# Calculated cohesive energies of crystals of space group C2/m

The cohesive energies in this table were calculated for 6 crystals of space group C2/m with RPA@HF. The calculations were run in VASP. The crystal structures had been relaxed with r2SCAN before these calculations. The column for mean atomic mass needs no calculation, since it follows from the chemical formula.

<table>
<tr><th>crystal</th><th>cohesive energy (eV/atom)</th><th>mean atomic mass (u)</th></tr>
<tr><td>MgSb2O6</td><td>3.843</td><td>40.4</td></tr>
<tr><td>MgAs2O6</td><td>3.843</td><td>30.0</td></tr>
<tr><td>Si</td><td>4.267</td><td>28.1</td></tr>
<tr><td>CaC2</td><td>5.493</td><td>21.4</td></tr>
<tr><td>MgP2O6</td><td>4.733</td><td>20.2</td></tr>
<tr><td>C</td><td>6.927</td><td>12.0</td></tr>
</table>

The 3 crystals that contain oxygen have a mean cohesive energy of 4.140 eV/atom, and the others one of 5.562 eV/atom. As a rule, though with some exceptions, the crystals with the higher cohesive energies have the lower mean atomic masses. CaC2 goes against this trend. Its cohesive energy is higher than that of MgP2O6, 5.493 eV/atom against 4.733 eV/atom. Yet its mean atomic mass is higher, 21.4 u against 20.2 u.